Calculated values of density and mean nearest-neighbour distance for 7 crystals of space group P3m1 that contain nitrogen follow. All runs used PET-MAD-S 1.6 in UPET.

| crystal | density (g/cm³) | mean nearest-neighbour distance (Å) |
|---|---|---|
| BeSiN2 | 3.227 | 1.7154 |
| Al2Ga3BN6 | 4.869 | 1.8245 |
| CdSiN2 | 5.772 | 1.8306 |
| ScAlGa4N6 | 5.140 | 1.9472 |
| TaWN2 | 13.183 | 1.9599 |
| AlIn4SbN6 | 6.336 | 2.0970 |
| Y2Nb2SeSN4 | 5.761 | 2.2142 |

The mean nearest-neighbour distance is largest for Y2Nb2SeSN4 (2.2142 Å) and smallest for BeSiN2 (1.7154 Å). The density tends to be higher where the mean nearest-neighbour distance is larger. Compare Y2Nb2SeSN4 and TaWN2: the mean nearest-neighbour distance is 2.2142 Å against 1.9599 Å, the density 5.761 g/cm³ against 13.183 g/cm³, so Y2Nb2SeSN4 combines a larger mean nearest-neighbour distance with a density that is lower. ScAlGa4N6 and TaWN2 have nearly the same mean nearest-neighbour distance (1.9472 Å and 1.9599 Å) but clearly different density: 5.140 g/cm³ against 13.183 g/cm³.